Listed below are 8 crystals of three elements. Their volume per atom and formation energy were calculated in VASP 6.6.1 with PBEsol. The mean atomic mass is not calculated but taken from the formula.

```
crystal	structure	volume per atom (Å³)	formation energy (eV/atom)	mean atomic mass (u)
KHgAs	P6_3mc	32.728	-0.293	105
SiSn2Pb	P3m1	32.071	0.226	118
LuMnHg2	P4/mmm	20.058	-0.115	158
Cs2CO3	P6_3/mcm	19.911	-1.731	54
YZrAg6	R-3m	18.639	-0.124	103
CrWO6	P4cc	12.375	-1.843	41
YNbO4	P-4m2	11.260	-3.083	41
CrMo2B12	Immm	8.049	-0.237	25
```

Crystals with a higher mean atomic mass mostly have a larger volume per atom. LuMnHg2 and KHgAs go against this. LuMnHg2 has the higher mean atomic mass (158 u against 105 u) but a smaller volume per atom (20.058 Å³ against 32.728 Å³). Of all entries, KHgAs has the largest volume per atom and CrMo2B12 the smallest volume per atom, with 32.728 Å³ and 8.049 Å³.